The elastic constant C12 and elastic constant C11 of crystals with the Heusler structure, as calculated

Here are 8 crystals with the Heusler structure with their elastic constant C12 and elastic constant C11, calculated with MACE-MPA-0 using MACE.

```
crystal  C12 (GPa)  C11 (GPa)
Li2TiAl      33.15       92.8
NbWMo2      190.73      570.5
Ni2AgGe     143.90      138.8
AlCo2Mo     239.18      236.6
AlCu2Ag     114.92      116.3
LiRu2W      176.53      363.3
CoAg2Bi      82.72       50.0
MnRh2Sn     177.89      196.9
```

Of all the crystals here, NbWMo2 has the highest elastic constant C11 (570.5 GPa) and CoAg2Bi the lowest (50.0 GPa). There is a tendency for a higher elastic constant C11 to come with a higher elastic constant C12.

Against this, Li2TiAl has a higher elastic constant C11 than CoAg2Bi (92.8 GPa against 50.0 GPa), while its elastic constant C12 is lower: 33.15 GPa against 82.72 GPa. Averaged over the 3 crystals that contain silver, the elastic constant C11 comes to 101.7 GPa. For the rest it is 292.0 GPa.